Collected below are the minimum direct gaps of 10 crystals that contain cadmium, obtained from revPBE+D3(BJ) calculations carried out with Quantum ESPRESSO. Relaxation of the crystal structures had been carried out with PBE before the present calculations. As for the mean atomic mass, it follows from the formula alone and is not a product of the calculations. Some of the crystals considered here exist only on paper. The calculations say nothing about whether each can be made.

```
crystal      structure  minimum direct gap (eV)  mean atomic mass (u)
ZnCd3Te4            Cm                      0.8                   114
ZnCd3Se4            Cm                      0.7                    90
Cd2SeS            P3m1                      0.8                    84
CdS        zinc blende                      1.2                    72
CdS          rock salt                      1.7                    72
Zn4CdSe4S          R3m                      0.8                    72
ZnCd3S4             Cm                      1.3                    66
CdF2          fluorite                      3.6                    50
MgZn2CdS4           Pm                      2.0                    49
AlInCdO4           R3m                      1.2                    45
```

Broadly speaking, minimum direct gap and mean atomic mass move in opposite directions: the crystals whose minimum direct gap is larger mostly show a lower mean atomic mass. A comparison of CdS (rock salt) with AlInCdO4 runs the other way. With 1.7 eV against 1.2 eV, the minimum direct gap of CdS (rock salt) is larger, while its mean atomic mass, 72 u against 45 u, is higher. A mean minimum direct gap of 0.8 eV holds for the 3 crystals that contain selenium, and one of 1.7 eV for all other entries.